For 8 crystals of three elements, the formation energy, volume per atom and density were calculated with r2SCAN-L. The calculations were run in VASP 6.6.1, and the results are collected in the table below. The mean atomic mass is determined by the formula and does not depend on the calculations.

| crystal | structure | formation energy (eV/atom) | mean atomic mass (u) | volume per atom (Å³) | density (g/cm³) |
|---|---|---|---|---|---|
| TiTaN | P4/nmm | -0.859 | 80.94 | 12.7 | 10.588 |
| NiPtSi2 | Pmc2_1 | -0.478 | 77.49 | 13.7 | 9.397 |
| Cr8B3C | P422 | -0.203 | 38.37 | 9.1 | 6.976 |
| GeSnP2 | I-42d | 0.165 | 63.32 | 22.9 | 4.598 |
| Ti2TaGe6 | C222 | -0.267 | 79.16 | 16.0 | 8.229 |
| HfV3Co4 | Im-3m | -0.177 | 70.88 | 13.1 | 8.995 |
| HfMoN2 | P312 | -1.047 | 75.61 | 11.0 | 11.440 |
| Mo2SiGe3 | Amm2 | -0.093 | 72.98 | 14.8 | 8.172 |

The table shows a tendency for the formation energy to decrease as the density increases. HfV3Co4 and Cr8B3C run against this tendency. HfV3Co4 has the higher density (8.995 g/cm³ against 6.976 g/cm³), yet its formation energy is higher (-0.177 eV/atom against -0.203 eV/atom).